Each row of the table is one of 10 point defects in crystals that contain carbon. The outward shift of the neighbours, defect formation energy, maximum shift of a host atom and density of states near the Fermi level are given for each. The calculations used LDA and were run in VASP 6.6.1.

| crystal | crystal structure | defect | mean outward shift of neighbours (Å) | defect formation energy (eV) | max. shift of a host atom (Å) | DOS within 0.4 eV of the Fermi level (states/eV per atom) |
|---|---|---|---|---|---|---|
| Ta3Nb2C5 | C2/m | Ta-on-Nb antisite, cell of 30 atoms | -0.01 | 0.0 | 0.01 | 0.33 |
| HfNbCN | R3m | Nb-on-Hf antisite, cell of 28 atoms | -0.01 | 1.2 | 0.03 | 0.31 |
| HfAl2W3C2 | P3m1 | W-on-Hf antisite, cell of 32 atoms | -0.03 | 1.5 | 0.10 | 0.46 |
| TaNbCN | R3m | N vacancy, cell of 27 atoms | 0.00 | 2.0 | 0.06 | 0.32 |
| Si7Ge6C | Cm | Ge vacancy (site 2 of 6), cell of 27 atoms | -0.57 | 2.4 | 1.99 | 0.20 |
| Nb3CN2 | R32 | C-on-N antisite, cell of 24 atoms | 0.00 | 2.8 | 0.01 | 0.44 |
| Ti2CN | R-3m | N vacancy, cell of 27 atoms | 0.08 | 3.1 | 0.08 | 0.29 |
| NbW2CN2 | P-6m2 | W vacancy, cell of 23 atoms | 0.06 | 3.3 | 0.11 | 0.24 |
| TaNbC2 | P4/mmm | Nb vacancy, cell of 31 atoms | 0.01 | 5.0 | 0.06 | 0.32 |
| Ti4CN | Cmmm | N vacancy, cell of 23 atoms | 0.02 | 5.6 | 0.04 | 0.72 |

In this set, the N vacancy in Ti2CN has the largest outward shift of the neighbours: 0.08 Å. The Ge vacancy in Si7Ge6C lies at the other end, with -0.57 Å. Now compare defect formation energy and outward shift of the neighbours. Crystals with a higher defect formation energy mostly have a larger outward shift of the neighbours as well. This is a tendency, not a strict rule. The trend does not hold for every pair. Compare the Ge vacancy in Si7Ge6C with the Ta-on-Nb antisite in Ta3Nb2C5. The defect formation energy of the Ge vacancy in Si7Ge6C is 2.4 eV, that of the Ta-on-Nb antisite in Ta3Nb2C5 is 0.0 eV. But the outward shift of the neighbours of the Ge vacancy in Si7Ge6C is smaller, at -0.57 Å against -0.01 Å. Compare two groups. Group one: the 6 crystals that contain nitrogen, with a mean outward shift of the neighbours of 0.03 Å. Group two: the rest, with -0.15 Å.